Scope: 10 films with (001) faces. Quantities: density of states near the Fermi level and work function. All were calculated with RPBE in SIESTA 5.4.2. Structures were not relaxed in these runs. They had been relaxed earlier with PBEsol.

\begin{tabular}{lrrrr}
\hline
crystal & crystal structure & film & DOS within 0.2 eV of the Fermi level (states/eV per atom) & work function (eV) \\
\hline
Ta6Mo(001) & C2/m & 7.2 Å & 1.026 & 3.12 \\
W3Si4Ge2(001) & – & 12 Å, Ge at the surface & 0.604 & 4.23 \\
RuO2(001) & Pa-3 & 4.8 Å & 0.572 & 4.86 \\
CoNi2Si6(001) & Immm & 5.7 Å & 0.556 & 4.76 \\
Al4Ni3(001) & C2/m & 13.5 Å & 0.530 & 4.01 \\
NiGe(001) & Pnma & 5.7 Å & 0.521 & 4.07 \\
PtGe2(001) & Pnnm & 11.7 Å & 0.472 & 4.29 \\
NiSi(001) & Pnma & 8.3 Å & 0.440 & 4.15 \\
PtBi2(001) & Pa-3 & 13.4 Å & 0.397 & 3.66 \\
PdPtSiGe(001) & P2\_1/m & 12.2 Å & 0.335 & 4.28 \\
\hline
\end{tabular}

The density of states near the Fermi level of Ta6Mo(001) is the highest in the set (1.026 states/eV per atom). The density of states near the Fermi level of PdPtSiGe(001) is the lowest (0.335 states/eV per atom). No clear link between the density of states near the Fermi level and the work function appears in these results. For crystals that contain platinum (3 of them), the average density of states near the Fermi level is 0.401 states/eV per atom. For the others it is 0.607 states/eV per atom.